This table contains calculated values of the ionisation energy and band gap for 11 films that contain indium. The calculations were made with AM05 in SIESTA 5.4.2. The crystal structures were relaxed with PBE before these calculations.

```
crystal	crystal structure	film	ionisation energy (eV)	band gap (eV)
Al2In3P5(11-20)	R3m	4.1 Å	5.571	2.08
GaInP2(11-20)	P3m1	6.1 Å	5.354	1.13
In5AsP4(11-20)	R3m	4.2 Å	5.213	1.90
AlGa2InAs4(11-20)	R3m	4.1 Å	5.201	1.83
AlGaIn2N4(010)	Cm	8.4 Å	5.200	0.87
In3As2P(11-20)	P3m1	6.5 Å	4.940	0.63
GaInAsP(010)	Pmc2_1	21.5 Å	4.722	0.66
Al2InSb3(11-20)	P3m1	6.7 Å	4.669	0.19
Sc2AlIn2N5(010)	Imm2	6.9 Å	4.027	0.90
Y3Sc2InN6(010)	–	7 Å, Y at the surface	3.002	0.67
La2YSc2InN6(010)	–	7 Å, La at the surface	1.551	0.32
```

The band gap mostly increases along with the ionisation energy. In3As2P(11-20) does not follow this tendency. Compared with Sc2AlIn2N5(010), it has the higher ionisation energy (4.940 eV against 4.027 eV), but the smaller band gap (0.63 eV against 0.90 eV). Al2In3P5(11-20) has the largest band gap of the table, 2.08 eV, and Al2InSb3(11-20) the smallest, 0.19 eV.